Computed volume per atom and effective hole mass of selected crystals of space group Pm

The table lists the volume per atom and effective hole mass of 18 crystals of space group Pm, calculated with r2SCAN in VASP 6.6.1. The column of mean atomic masses follows from the formulas and requires no calculation of the crystals.

| crystal | volume per atom (Å³) | mean atomic mass (u) | hole mass (mₑ) |
|---|---|---|---|
| WMoSn2O10 | 15.8 | 48.4 | 4.759 |
| Zn4Cd4Te5Se3 | 29.4 | 99.1 | 0.246 |
| Al4SbAs2P | 23.8 | 51.3 | 0.294 |
| Al5Ga3Sb4As4 | 26.1 | 70.7 | 0.177 |
| CuAg3Sb4S8 | 23.0 | 70.7 | 1.469 |
| Al6SbAs2P3 | 22.6 | 43.9 | 0.321 |
| Hf2TiSiO8 | 10.7 | 46.7 | 1.858 |
| Mg3Zn3TeSe3S2 | 24.2 | 58.1 | 0.483 |
| Al4SbAsP2 | 23.2 | 45.8 | 0.266 |
| ZnAl2SnN4 | 11.9 | 36.8 | 0.609 |
| ScGa3N4 | 12.2 | 38.8 | 0.559 |
| Mg2Zn5CdO8 | 12.4 | 38.5 | 0.712 |
| Zn5HgTe6 | 29.6 | 107.8 | 0.218 |
| LiAuH2S2 | 16.4 | 45.0 | 0.459 |
| ZnCd3SeS3 | 24.7 | 72.2 | 0.407 |
| Si5Ge7 | 21.6 | 54.1 | 0.144 |
| ScAlGa4In2As8 | 24.9 | 73.7 | 0.192 |
| ZrHfGe2O8 | 11.4 | 45.2 | 2.356 |

Crystals with a larger effective hole mass tend to have a smaller volume per atom, although not without exception. An exception is ZnCd3SeS3: its effective hole mass is larger than that of Si5Ge7 (0.407 mₑ against 0.144 mₑ), yet its volume per atom is larger (24.7 Å³ against 21.6 Å³). Likewise, the effective hole mass of WMoSn2O10 (4.759 mₑ) is larger than that of ZnAl2SnN4 (0.609 mₑ), while the volume per atom of WMoSn2O10 (15.8 Å³) is larger than that of ZnAl2SnN4 (11.9 Å³).